Films with (110) faces, with calculated work function and density of states near the Fermi level

The table listed the work function and density of states near the Fermi level of 9 films with (110) faces, calculated with vdW-DF-cx in VASP. Structural relaxation had been carried out earlier with a different method, r2SCAN.

| crystal | crystal structure | film | work function (eV) | DOS within 0.2 eV of the Fermi level (states/eV per atom) |
|---|---|---|---|---|
| ZnRu2Ge(110) | P4/mmm | 4.2 Å | 4.8 | 1.5 |
| AlPt(110) | CsCl type | 6.5 Å | 4.9 | 0.4 |
| PtRu(110) | P4/mmm | 7.6 Å | 5.6 | 1.6 |
| Hf2TiC3(110) | I4/mmm | 11.3 Å | 4.3 | 0.2 |
| HfAl(110) | Cmcm | 6.2 Å | 3.6 | 1.2 |
| ZrTi2CN2(110) | I4mm | 8.7 Å | 3.0 | 0.3 |
| AlRu2W(110) | Heusler | 8.6 Å | 4.8 | 0.7 |
| InAs(110) | rock salt | 4.0 Å | 4.8 | 0.4 |
| NiRu(110) | P4/mmm | 9.0 Å | 5.0 | 1.6 |

No crystal in the table exceeded PtRu(110) in work function, which came to 5.6 eV, and none fell below ZrTi2CN2(110), at 3.0 eV. Crystals with a larger work function tended to have a higher density of states near the Fermi level as well. Compared with HfAl(110), AlPt(110) had a larger work function, 4.9 eV against 3.6 eV, but a lower density of states near the Fermi level, 0.4 states/eV per atom against 1.2 states/eV per atom, contrary to the tendency. For the 4 crystals that contain ruthenium, the mean work function came to 5.0 eV. The remaining crystals averaged 4.1 eV.